# Fermi velocity and volume per atom, computed for crystals that contain palladium

The following table gives Fermi velocity and volume per atom for 9 crystals that contain palladium, as calculated by VASP at the SCAN level.

| crystal | mean Fermi velocity (×10⁵ m/s) | volume per atom (Å³) |
|---|---|---|
| Pd3Sn (Fm-3m) | 8.9 | 15.9 |
| LaPd3 (Cu3Au type) | 7.9 | 18.4 |
| PdTe2 (CdI2 type) | 7.0 | 23.9 |
| PdPtSi (half-Heusler) | 6.7 | 14.9 |
| YPd3 (Cu3Au type) | 4.6 | 17.0 |
| LuPd3 (Cu3Au type) | 4.2 | 16.3 |
| Co2Pd (CdI2 type) | 3.9 | 12.2 |
| PdRh (P4/mmm) | 3.9 | 14.1 |
| PdSe (P4_2/mmc) | 2.6 | 21.5 |

No clear dependence of Fermi velocity on volume per atom is apparent in these data. Of all entries, PdTe2 has the largest volume per atom, at 23.9 Å³, and Co2Pd the smallest, at 12.2 Å³.